# Calculated Young's modulus, Debye temperature and formation energy for crystals of space group Pmn2_1

The table lists the Young's modulus, Debye temperature and formation energy of 15 crystals of space group Pmn2_1, calculated with PET-OMAD-S in UPET.

| crystal | Young's modulus (GPa) | elastic Debye temperature (K) | formation energy (eV/atom) |
|---|---|---|---|
| Al2AsP | 99.4 | 423.5 | -0.50 |
| Pt2SiGe | 159.9 | 285.2 | -0.62 |
| LaLu2ScS6 | 66.9 | 256.4 | -1.89 |
| CuAg2Pb | 61.2 | 181.3 | 0.15 |
| MgHg2S3 | 42.2 | 186.4 | -0.60 |
| Ga2AsP | 101.8 | 347.4 | -0.35 |
| Pd2SiGe | 144.3 | 337.4 | -0.57 |
| ZnHgSe2 | 52.5 | 191.0 | -0.43 |
| GePb2C | 62.6 | 191.9 | 0.96 |
| Ge7C | 108.9 | 343.4 | 0.30 |
| InPd2P | 107.3 | 274.8 | -0.50 |
| InAlN2 | 211.7 | 549.2 | -0.69 |
| ZrHfN | 246.8 | 410.5 | -1.42 |
| InCuAg2 | 70.7 | 211.7 | 0.00 |
| PdPtSi2 | 170.8 | 344.2 | -0.69 |

The Debye temperature mostly increases together with the Young's modulus. The trend does not hold for Pt2SiGe and Al2AsP. Although the Young's modulus of Pt2SiGe is higher (159.9 GPa compared with 99.4 GPa), its Debye temperature is lower, at 285.2 K against 423.5 K. For the 3 crystals that contain silicon, the mean Young's modulus is 158.3 GPa. The remaining crystals average 102.7 GPa.